A table of c-axis product of resistivity and mean free path, density, c-axis Drude plasma energy and volume per atom for crystals of space group P4/mmm that contain silver

For 8 crystals of space group P4/mmm that contain silver, the following table gives the c-axis product of resistivity and mean free path, density, c-axis Drude plasma energy and volume per atom as calculated with PBEsol in GPAW 26.7.0.

| crystal | c-axis product of resistivity and mean free path (×10⁻¹⁶ Ω m²) | density (g/cm³) | c-axis Drude plasma energy (eV) | volume per atom (Å³) |
|---|---|---|---|---|
| AgRu3 | 9.760 | 12.1 | 4.98 | 14.154 |
| AgPt | 14.357 | 16.0 | 5.25 | 15.727 |
| AgRh | 7.931 | 11.6 | 5.36 | 15.146 |
| AgPd | 11.620 | 11.5 | 6.45 | 15.512 |
| FeAg | 8.419 | 9.5 | 6.80 | 14.287 |
| AgPb | 10.400 | 11.5 | 7.76 | 22.821 |
| Al3Ag | 10.263 | 4.8 | 7.90 | 16.293 |
| AgAu | 9.934 | 15.0 | 8.32 | 16.920 |

As a rule of thumb, the c-axis Drude plasma energy tends to be higher where the volume per atom is larger. There are exceptions. Not every crystal fits, though. AgPt has a larger volume per atom than FeAg (15.727 Å³ against 14.287 Å³), yet a lower c-axis Drude plasma energy (5.25 eV against 6.80 eV). AgRu3 and FeAg are almost twins in volume per atom (14.154 Å³ and 14.287 Å³) but not in c-axis Drude plasma energy, where they reach 4.98 eV and 6.80 eV.